This table holds calculated values of lattice parameter a, formation energy and density for 8 crystals of space group P-4m2 that contain bismuth. The calculations used PBE and were run in GPAW 26.7.0. The mean atomic mass is not a result of the calculations. It follows directly from the formula.

| crystal | a (Å) | formation energy (eV/atom) | density (g/cm³) | mean atomic mass (u) |
|---|---|---|---|---|
| TaBiO4 | 3.61 | −1.9340 | 9.871 | 75.7 |
| Fe2CuAuBi2 | 3.87 | 0.3116 | 11.604 | 131.7 |
| Ga6BiSbAs4 | 4.21 | −0.2238 | 5.496 | 87.4 |
| Al2BiAs | 4.29 | −0.1545 | 5.004 | 84.5 |
| Ga4BiSb3 | 4.44 | −0.1258 | 5.751 | 106.6 |
| Ba3La2Bi3 | 4.87 | −0.5974 | 6.576 | 164.6 |
| Ba3Ca2Bi3 | 4.94 | −0.6417 | 5.543 | 139.9 |
| Ba3Sr2Bi3 | 5.03 | −0.6643 | 5.771 | 151.8 |

In most pairs of crystals, the one with the larger lattice parameter a also has the higher mean atomic mass. An exception appears between Al2BiAs (lattice parameter a 4.29 Å, mean atomic mass 84.5 u) and Fe2CuAuBi2 (lattice parameter a 3.87 Å, mean atomic mass 131.7 u). The lattice parameter a is larger for Al2BiAs, but its mean atomic mass is lower.